### Results for crystals that contain titanium: elastic constant C12, Young's modulus and basal-plane Drude plasma energy

Calculations with PBEsol in VASP 6.6.1 yield the elastic constant C12, Young's modulus and basal-plane Drude plasma energy of the 13 crystals that contain titanium in the table.

```
crystal,structure,C12 (GPa),Young's modulus (GPa),basal-plane Drude plasma energy (eV)
TiTaRe2,P4mm,202,295,6.0
TiTaAl2,P4/mmm,52,188,5.1
Ti2CuW,P4/mmm,153,160,4.9
TiWN,R3m,148,238,4.8
TiAlCoPt,P4mm,207,97,4.7
TiWN,I4_1md,155,338,3.8
HfTi2C3,P-3m1,133,447,3.5
TiNbAl2,I-4m2,150,175,3.4
Ti3Ni2,P-3m1,126,90,3.3
ZrTiC2,P4/mmm,151,420,3.3
Ti2N,rutile,206,317,3.2
Ti3MoSi2,P-3m1,185,145,3.1
Ti3MoGe2,P-3m1,176,123,2.9
```

The basal-plane Drude plasma energy of TiTaRe2, 6.0 eV, is the highest in the table, and that of Ti3MoGe2, 2.9 eV, is the lowest. In this table, the basal-plane Drude plasma energy and the elastic constant C12 show no clear connection.